Calculated values of maximum gap near the Fermi level and maximum atomic spin moment for point defects in crystals that contain fluorine

Calculations with AM05 in VASP gave the maximum gap near the Fermi level and maximum atomic spin moment of 6 point defects in crystals that contain fluorine, which are listed in the table. Structure relaxation had been done earlier with r2SCAN.

```
crystal,crystal structure,defect,max. gap near the Fermi level (eV),max. spin moment of an atom (μB)
NaHF2,R-3m,"Pb-doped, cell of 32 atoms",4.7,0.493
CsBe2BO3F2,R32,"Cl-doped, cell of 36 atoms",5.9,0.262
RbBe2BO3F2,R32,"F vacancy, cell of 35 atoms",4.7,0.156
CaF2,fluorite,"Te-doped, cell of 24 atoms",3.0,0.967
MoBiF6,R-3,"Pb-doped, cell of 32 atoms",1.1,2.528
KIF4,I4/mcm,"Se-doped, cell of 24 atoms",2.0,0.496
```

Cl-doped CsBe2BO3F2 had the largest maximum gap near the Fermi level, at 5.9 eV, and Pb-doped MoBiF6 the smallest, at 1.1 eV. In general, the maximum atomic spin moment was smaller where the maximum gap near the Fermi level was larger. Against this, Cl-doped CsBe2BO3F2 had a larger maximum gap near the Fermi level than the F vacancy in RbBe2BO3F2 (5.9 eV and 4.7 eV), while its maximum atomic spin moment was larger (0.262 μB and 0.156 μB).